## Worked example: density, lattice parameter a and band gap of crystals of space group I-42d that contain phosphorus

The values in the table are not measured but calculated: density, lattice parameter a and band gap for 6 crystals of space group I-42d that contain phosphorus, obtained with PBEsol in SIESTA.

\begin{tabular}{lrrr}
\hline
crystal & density (g/cm³) & a (Å) & band gap (eV) \\
\hline
MgSiP2 & 2.256 & 5.77 & 1.18 \\
CdGeP2 & 4.596 & 5.72 & 0.78 \\
CdSiP2 & 3.974 & 5.66 & 1.27 \\
ZnGeP2 & 4.114 & 5.47 & 1.14 \\
BeGeP2 & 3.432 & 5.17 & 0.75 \\
NaPN2 & 3.115 & 5.00 & 4.46 \\
\hline
\end{tabular}

Of the crystals in the table, MgSiP2 has the largest lattice parameter a, 5.77 Å, and NaPN2 the smallest, 5.00 Å. Knowing the band gap of a crystal here tells us little about its lattice parameter a.